For 12 crystals that contain scandium, I ran r2SCAN+rVV10 calculations in the unnamed code and collected the band gap, minimum optical phonon frequency and maximum zone-centre phonon frequency without LO shift in the table below.

```
crystal,structure,band gap (eV),min. optical phonon at Γ (cm⁻¹),"max. phonon at Γ, no LO shift (cm⁻¹)"
ScInCS,P3m1,1.138,79.84,628.8
Sc2PbTe4,R-3m,0.812,40.65,240.2
ScInO3,R-3,3.902,144.79,638.3
YScInN3,P3m1,1.523,108.92,608.4
ScAlBN3,P3m1,3.042,-71.71,1055.8
ScInSiS,P3m1,0.000,72.02,329.9
ScZnInO4,R3m,2.298,82.13,639.7
ScAlCu2O4,P-3m1,2.204,60.27,777.7
Sc2GeTe4,R3m,0.000,29.26,251.4
Sc3BiTe2Se4,Cm,1.120,47.00,274.6
Sc2SnTe4,R-3m,0.468,41.51,241.9
Sc2GeS4,R3m,0.461,34.53,375.4
```

A close match in band gap does not mean a close maximum zone-centre phonon frequency without LO shift. ScInCS and Sc3BiTe2Se4 have 1.138 eV and 1.120 eV, but 628.8 cm⁻¹ and 274.6 cm⁻¹. There is a tendency for the maximum zone-centre phonon frequency without LO shift to be higher where the band gap is larger. Compare Sc2PbTe4 with ScInSiS: at 0.812 eV against 0.000 eV, the band gap of Sc2PbTe4 is larger, while its maximum zone-centre phonon frequency without LO shift of 240.2 cm⁻¹ is lower than the 329.9 cm⁻¹ of ScInSiS. ScInO3 and ScAlCu2O4 are another exception: ScInO3 has the larger band gap (3.902 eV against 2.204 eV), yet its maximum zone-centre phonon frequency without LO shift is lower, at 638.3 cm⁻¹ compared with 777.7 cm⁻¹ for ScAlCu2O4. Split the table into the 3 crystals that contain oxygen and the others: the mean band gap is 2.801 eV for the first group and 0.952 eV for the second.

Negative entries in this table are imaginary frequencies written with a minus sign. Their presence shows that the structure is not stable as given. These results do not establish that all the crystals can be made, and some of them have only been described on paper.